**The band gap, density and formation energy of crystals of three elements**

The 10 crystals of three elements in the following table are characterised by their band gap, density and formation energy, each value being the result of a calculation with WC in GPAW 26.7.0.

| crystal | structure | band gap (eV) | density (g/cm³) | formation energy (eV/atom) |
|---|---|---|---|---|
| Al3Sb2As | I-4m2 | 0.9 | 4.1 | -0.222 |
| LiInSe | P4/mmm | 0.0 | 4.5 | -0.486 |
| In4SbP3 | P-43m | 0.0 | 5.1 | -0.146 |
| ScInN2 | P3m1 | 1.4 | 5.3 | -0.862 |
| SrCdF4 | P4/mmm | 4.0 | 5.3 | -3.013 |
| GaIn2As3 | P3m1 | 0.0 | 5.5 | -0.217 |
| ZnCd2F6 | P-3m1 | 2.8 | 6.2 | -2.129 |
| InAgSn2 | P-6m2 | 0.0 | 7.5 | 0.042 |
| FeTeSe | Pmn2_1 | 0.2 | 8.0 | -0.350 |
| AlCu2Ru | Heusler | 0.0 | 8.4 | -0.022 |

Comparing the band gap with the formation energy, one finds that a larger band gap goes with a lower formation energy in most of the table. Compare Al3Sb2As and LiInSe. Although the band gap of Al3Sb2As is larger (0.9 eV against 0.0 eV), its formation energy (-0.222 eV/atom) is higher than the -0.486 eV/atom of LiInSe. Grouping the crystals shows a mean band gap of 0.3 eV for the 5 that contain indium, set against 1.6 eV for all the others. Measured band gaps are usually larger than those calculated with WC.